Crystals that contain sodium: calculated density, mean nearest-neighbour distance and formation energy

For 10 crystals that contain sodium, we calculated the density, mean nearest-neighbour distance and formation energy with PET-OMat-S, using UPET. The results are collected in the table below. Only the mean atomic mass is not a computed quantity here, as it is determined by the formula.

```
crystal      structure  density (g/cm³)  mean nearest-neighbour distance (Å)  mean atomic mass (u)  formation energy (eV/atom)
Na6TeC           P-6m2              2.2                               2.7364                  34.7                      0.1726
NaLiGe2           C2/c              2.7                               2.5747                  43.8                      0.0313
BaNa2Si4          Ima2              2.6                               2.7147                  42.2                     -0.1567
Na3Bi            Fm-3m              4.0                               3.3395                  69.5                     -0.3518
Na2Ni3P2Cl2       C2/c              3.6                               2.4288                  39.4                     -0.5777
NaLi2Sb        Heusler              3.3                               2.9591                  39.7                     -0.5790
NaPN2            I-42d              3.1                               1.8428                  20.5                     -0.7115
KNaTe             Pnma              3.0                               3.2955                  63.2                     -1.0167
KNaBr3            R-3c              3.0                               3.0004                  60.4                     -1.2848
KNaCl2            R-3m              2.0                               2.9693                  33.2                     -2.0110
```

The mean atomic mass and the mean nearest-neighbour distance broadly rise together: a higher mean atomic mass usually goes with a larger mean nearest-neighbour distance. NaLiGe2 runs against this trend. Its mean atomic mass is higher than that of KNaCl2 (43.8 u against 33.2 u), yet its mean nearest-neighbour distance is smaller (2.5747 Å against 2.9693 Å). Among these crystals, Na3Bi has the largest mean nearest-neighbour distance, 3.3395 Å, and NaPN2 the smallest, 1.8428 Å.